Table of formation energy and band gap for crystals that contain lead

The table lists formation energy and band gap for 8 crystals that contain lead. All values were calculated with SCAN in VASP 6.6.1.

| crystal | structure | formation energy (eV/atom) | band gap (eV) |
|---|---|---|---|
| BaHf2PbO6 | Pmm2 | -3.306 | 4.02 |
| BaSrHfPbO6 | F-43m | -2.813 | 2.92 |
| Li2PbO2 | C2/c | -1.611 | 2.62 |
| Ba3PbO4 | Amm2 | -2.479 | 2.21 |
| Pb2TeS | P3m1 | -0.447 | 0.62 |
| SiPbO4 | Cmmm | -1.724 | 0.54 |
| BaPbO3 | cubic perovskite | -1.916 | 0.00 |
| GeSnPb6 | P-42m | 0.120 | 0.00 |

Where the band gap is larger, the formation energy is mostly lower. An exception is Pb2TeS. It has a larger band gap than BaPbO3 (0.62 eV and 0.00 eV), yet a higher formation energy (-0.447 eV/atom and -1.916 eV/atom). The mean formation energy is -2.628 eV/atom for the 4 crystals that contain barium and -0.915 eV/atom for the rest. The formation energy is highest for GeSnPb6 (0.120 eV/atom) and lowest for BaHf2PbO6 (-3.306 eV/atom).